The table lists the electronic permittivity and band gap of 12 crystals that contain caesium, which we calculate with LDA in Quantum ESPRESSO. The crystal structures stem from an earlier relaxation with PBEsol.

\begin{tabular}{lrrr}
\hline
crystal & structure & electronic relative permittivity & band gap (eV) \\
\hline
CsHF2 & I4/mcm & 2.2 & 6.3 \\
CsMgF3 & cubic perovskite & 2.5 & 6.8 \\
CsKH2F4 & I422 & 2.1 & 6.2 \\
Cs2O & R-3m & 4.8 & 0.8 \\
CsRbLiInCl6 & F-43m & 3.2 & 2.7 \\
Cs2LiLaCl6 & Fm-3m & 3.1 & 4.8 \\
Cs3BrCl2 & P-6m2 & 2.6 & 4.2 \\
Cs2TeCl6 & Fm-3m & 3.4 & 2.5 \\
CsN3 & P4/mmm & 2.7 & 3.6 \\
Cs2NaYCl6 & Fm-3m & 2.9 & 4.9 \\
Cs3AlF6 & Fm-3m & 2.3 & 6.3 \\
CsH & rock salt & 3.4 & 1.9 \\
\hline
\end{tabular}

The largest value of the band gap belongs to CsMgF3 (6.8 eV) and the smallest to Cs2O (0.8 eV). Sorting by band gap, we find that the electronic permittivity mostly falls as the band gap rises.

A case that does not fit is the comparison of CsMgF3 (band gap 6.8 eV, electronic permittivity 2.5) with CsKH2F4 (band gap 6.2 eV, electronic permittivity 2.1), where the larger band gap is accompanied by a higher electronic permittivity. For the 4 crystals that contain fluorine, the mean band gap is 6.4 eV, compared with 3.2 eV for the rest.